# Computed minimum direct gap and effective hole mass across single layers

For 9 single layers, the table gives minimum direct gap and effective hole mass. The values come from LDA calculations that I run in FLEUR MaX-R8.1. The structures come from an earlier relaxation with r2SCAN, not with the method used here.

```
crystal,minimum direct gap (eV),hole mass (mₑ)
HfS2,1.895,0.235
GaSe,1.931,2.675
ZrS2,1.583,0.249
CdI2,2.508,0.781
MgBr2,4.271,1.312
HgCl2,2.316,1.341
InSe,1.445,3.500
SnO,2.771,1.103
AlSe,2.533,2.440
```

The effective hole mass ranges from 0.235 mₑ for HfS2 up to 3.500 mₑ for InSe. In this table, the minimum direct gap does not follow the effective hole mass in any clear way. Of the crystals in the table, 3 contain selenium. Their mean effective hole mass is 2.872 mₑ, against 0.837 mₑ for the others.